**Crystals that contain germanium and their mean nearest-neighbour distance, band gap and effective electron mass**

This table covers mean nearest-neighbour distance, band gap and effective electron mass for 9 crystals that contain germanium. The numbers come from calculations. They were run in VASP 6.6.1 with LAK.

\begin{tabular}{lrrrr}
\hline
crystal & structure & mean nearest-neighbour distance (Å) & band gap (eV) & electron mass (mₑ) \\
\hline
Si4GeSn & P3m1 & 2.432 & 0.7 & 0.31 \\
CsGeBr3 & cubic perovskite & 3.031 & 1.0 & 0.15 \\
ZrHfGe2O6 & Pmm2 & 2.050 & 1.8 & 0.51 \\
HfGeO4 & R-3m & 2.113 & 2.2 & 0.40 \\
GeSn3O8 & P2 & 1.971 & 2.2 & 0.22 \\
HfGeO4 & Cmmm & 1.939 & 2.5 & 0.38 \\
HfSiGe2O8 & Immm & 1.853 & 3.4 & 0.34 \\
Si2GeSnO8 & Immm & 1.826 & 3.4 & 0.33 \\
HfGeO3 & R3m & 2.001 & 4.1 & 0.63 \\
\hline
\end{tabular}

The top value of the band gap belongs to HfGeO3: 4.1 eV. The bottom value belongs to Si4GeSn: 0.7 eV. A larger band gap mostly goes with a smaller mean nearest-neighbour distance. The link is not strict. Not every pair fits. HfGeO3 has the larger band gap, 4.1 eV compared with 2.5 eV for HfGeO4 (Cmmm). Its mean nearest-neighbour distance, 2.001 Å, is larger than the 1.939 Å of HfGeO4 (Cmmm). Averages help here. The 5 crystals that contain hafnium reach a mean band gap of 2.8 eV. The rest give a mean of 1.8 eV.